The following table presents calculated values of the maximum gap near the Fermi level, change in volume per atom and distance to the site's neighbours for 8 point defects in crystals that contain hafnium. The calculations were performed in VASP 6.6.1 with r2SCAN.

| crystal | crystal structure | defect | max. gap near the Fermi level (eV) | change in volume (%) | mean distance to neighbours (Å) |
|---|---|---|---|---|---|
| HfTiO4 | P2_12_12 | Ta-doped, cell of 24 atoms | 3.05 | 0.1 | 1.99 |
| Ba2HfTiO6 | Fm-3m | Zr-doped, cell of 40 atoms | 2.86 | 0.4 | 2.10 |
| HfS2 | I-42d | 10% Al | 2.44 | −2.6 | 2.25 |
| SrHfO3 | Cmcm | 8.33% N | 2.07 | 1.1 | 2.16 |
| HfSn3O8 | C222 | 12.5% N | 1.89 | 1.7 | 2.13 |
| HfSnS4 | Imma | Br-doped, cell of 24 atoms | 0.79 | 2.5 | 2.88 |
| Hf2N2O | C2/m | 16.7% C | 0.44 | 0.8 | 2.15 |
| HfCu2Te3 | C2/m | Ag-doped, cell of 24 atoms | 0.29 | 1.5 | 2.86 |

- The maximum gap near the Fermi level and the distance to the site's neighbours tend to move in opposite directions: crystals with a larger maximum gap near the Fermi level mostly show a smaller distance to the site's neighbours.
- The tendency does not hold for HfS2 with 10% Al and HfSn3O8 with 12.5% N. The maximum gap near the Fermi level is 2.44 eV for HfS2 with 10% Al and 1.89 eV for HfSn3O8 with 12.5% N, but the distance to the site's neighbours of HfS2 with 10% Al, 2.25 Å, is larger than the 2.13 Å of HfSn3O8 with 12.5% N.
- The distance to the site's neighbours ranges from 1.99 Å for Ta-doped HfTiO4 to 2.88 Å for Br-doped HfSnS4.